The volume per atom and density of crystals of space group Pmm2 from calculations

In this section we compare 9 crystals of space group Pmm2. With r2SCAN in the unnamed code, we calculate their volume per atom and density, which the table lists. We do not calculate the mean atomic mass. We take it from the formula of each crystal.

```
crystal   volume per atom (Å³)  mean atomic mass (u)  density (g/cm³)
In4Sb3As                  33.5                 112.4              5.6
Ga3InAs4                  24.1                  78.0              5.4
GaAl3As4                  22.9                  56.3              4.1
Ga4SbN3                   14.6                  55.3              6.3
HfTi3O8                   11.1                  37.5              5.6
HfSi3O8                    9.7                  32.6              5.6
MgS3                      18.7                  30.1              2.7
ZrSi3O8                    9.7                  25.3              4.3
TiSi3O8                   10.3                  21.7              3.5
```

The volume per atom and the mean atomic mass mostly rise together: a larger volume per atom usually comes with a higher mean atomic mass. MgS3 does not follow this trend. Its volume per atom is larger than that of HfTi3O8 (18.7 Å³ against 11.1 Å³), but its mean atomic mass is lower (30.1 u against 37.5 u). For the volume per atom, we find a mean of 26.8 Å³ among the 3 crystals that contain arsenic and a mean of 12.3 Å³ among the others.